For 9 crystals of four elements, the Poisson's ratio, elastic constant C44 and minimum optical phonon frequency were calculated with PET-OMAD-S+D3(BJ), using UPET. The values are collected below.

| crystal | structure | Poisson's ratio | C44 (GPa) | min. optical phonon at Γ (cm⁻¹) |
|---|---|---|---|---|
| AlGaPN | P3m1 | 0.310 | 44.2 | 110.3 |
| Sc2Al3InN6 | P-3m1 | 0.224 | 139.0 | 98.0 |
| GaBiSO6 | P312 | 0.309 | 81.6 | 96.3 |
| Y2ScGaN4 | R3m | 0.296 | 89.4 | 89.9 |
| Sc2AlIn2N5 | R3m | 0.266 | 102.5 | 87.9 |
| Al3AsPN | P3m1 | 0.331 | 36.8 | 73.4 |
| Y2Al2Ga3N7 | R3m | 0.268 | 97.8 | 64.3 |
| Zn2SiGeSb4 | I-4 | 0.293 | 37.3 | 50.7 |
| AlBAsN | P-6m2 | 0.306 | 3.5 | -131.6 |

As a tendency, the crystals with the higher Poisson's ratios are those with the lower elastic constants C44, with some exceptions. One case against the tendency: AlGaPN has a Poisson's ratio of 0.310 and AlBAsN one of 0.306, but the elastic constant C44 of AlGaPN (44.2 GPa) is higher than that of AlBAsN (3.5 GPa).

The highest elastic constant C44 in the set belongs to Sc2Al3InN6 at 139.0 GPa, the lowest to AlBAsN at 3.5 GPa. Averaged over the 3 crystals that contain scandium, the elastic constant C44 is 110.3 GPa. Over the rest it is 50.2 GPa. In the table of phonon frequencies, a negative value stands for an imaginary frequency. Where one appears, the structure is not stable in this form.